The table below holds the band gaps of 11 crystals that contain magnesium, obtained from WC calculations performed in SIESTA 5.4.2. All structures had been relaxed with r2SCAN prior to these calculations. The column of mean atomic mass is derived from the formula alone.

```
crystal      structure  mean atomic mass (u)  band gap (eV)
K2MgC2O6          R-3m                    20            4.0
Mg3WO6             R-3                    35            3.2
MgZnO2          Pmc2_1                    30            2.1
MgCd2S3         Pmn2_1                    58            1.6
SrMg2As2         P-3m1                    57            1.4
Mg3As2           Pn-3m                    45            0.6
Mg2Hg2Te3S        Pmm2                   108            0.5
MgHgTe2            R3m                   120            0.5
MgZnSn2As4        Ama2                    78            0.0
Mg2Co3Cu3C2      P-4m2                    44            0.0
MgZnSn2As4        Aem2                    78            0.0
```

A higher mean atomic mass mostly goes with a smaller band gap. Compared with Mg2Co3Cu3C2, MgCd2S3 has a higher mean atomic mass, 58 u against 44 u, and nevertheless a larger band gap, 1.6 eV against 0.0 eV.